We calculate the lattice parameter a, density and Fermi velocity of 8 crystals with the zinc-blende structure with rSCAN, using GPAW, and collect the results in the table below.

```
crystal  a (Å)  density (g/cm³)  mean Fermi velocity (×10⁵ m/s)
NiO      4.441              5.7                           2.035
CuO      4.475              5.9                           2.866
WN       4.632             13.2                           5.023
CoSi     5.060              4.5                           6.014
PtGe     5.566             10.3                           9.862
GaGe     5.726              5.0                           7.808
InGe     6.135              5.4                           7.160
BiSb     7.108              6.1                           5.482
```

A larger lattice parameter a largely goes together with a higher Fermi velocity, though not for every pair of crystals. BiSb departs from this trend: its lattice parameter a is larger than that of PtGe (7.108 Å against 5.566 Å), yet its Fermi velocity is lower (5.482 ×10⁵ m/s against 9.862 ×10⁵ m/s). BiSb has the largest lattice parameter a in the table (7.108 Å), and NiO has the smallest lattice parameter a (4.441 Å).